### Mean nearest-neighbour distance, formation energy and density of crystals that contain nickel

The following values of mean nearest-neighbour distance, formation energy and density were obtained by calculation for 10 crystals that contain nickel. All calculations used PBEsol as implemented in VASP.

| crystal | structure | mean nearest-neighbour distance (Å) | formation energy (eV/atom) | density (g/cm³) |
|---|---|---|---|---|
| Ni6As2P | P-6 | 2.27 | -0.3682 | 8.4 |
| CoNiSi4 | I4_1/amd | 2.30 | -0.5614 | 5.0 |
| Ni2PtSi2Ge | Pmm2 | 2.32 | -0.4340 | 9.4 |
| Ni6Si5Ge | Pmm2 | 2.32 | -0.4925 | 6.8 |
| Ga4Ni3 | C2/m | 2.40 | -0.3136 | 7.7 |
| FeNi | CsCl type | 2.43 | 0.1092 | 8.6 |
| MnFeCoNi | P2/m | 2.44 | 0.0405 | 9.2 |
| MnFe2Ni5 | C222 | 2.45 | -0.0065 | 8.8 |
| FeCoNi6 | P4/mmm | 2.45 | -0.0237 | 9.2 |
| Fe2CoNi4Pt | Pmm2 | 2.47 | -0.0997 | 11.1 |

A higher formation energy mostly goes together with a larger mean nearest-neighbour distance in this table. FeNi and Fe2CoNi4Pt do not follow the tendency. The formation energy is 0.1092 eV/atom for FeNi and -0.0997 eV/atom for Fe2CoNi4Pt, so higher for FeNi, while the mean nearest-neighbour distance of FeNi (2.43 Å) is smaller than that of Fe2CoNi4Pt (2.47 Å). Another exception is found for Ni6As2P and Ni6Si5Ge. Although Ni6As2P has the higher formation energy (-0.3682 eV/atom, against -0.4925 eV/atom for Ni6Si5Ge), its mean nearest-neighbour distance of 2.27 Å is smaller than that of Ni6Si5Ge, which is 2.32 Å.